### Values of formation energy and density of states near the Fermi level for crystals of space group P-4m2 that contain antimony

The 9 crystals of space group P-4m2 that contain antimony below are listed with their formation energy and density of states near the Fermi level, computed by PBEsol in GPAW.

```
crystal	formation energy (eV/atom)	DOS within 0.2 eV of the Fermi level (states/eV per atom)
NbSbO4	-1.916	0.21
La2AgAuSb4	-0.801	0.28
Y2AgAuSb4	-0.704	0.29
Cs2AgBiSb2	-0.258	0.20
In2Ni2SnSb	-0.199	0.44
Au2PdSn2Sb	-0.069	0.43
Ni3Cu3Sb2	-0.043	0.52
Co3Cu3Sb2	0.115	0.95
Fe3Cu3Sb2	0.138	0.76
```

The table shows a broad positive relation between density of states near the Fermi level and formation energy: a higher density of states near the Fermi level usually accompanies a higher formation energy. A deviation: La2AgAuSb4 has density of states near the Fermi level 0.28 states/eV per atom and formation energy −0.801 eV/atom, while Cs2AgBiSb2 has density of states near the Fermi level 0.20 states/eV per atom and formation energy −0.258 eV/atom. Although the density of states near the Fermi level of La2AgAuSb4 is higher, its formation energy is lower. No crystal in the table exceeds Fe3Cu3Sb2 in formation energy (0.138 eV/atom), and none falls below NbSbO4 (−1.916 eV/atom).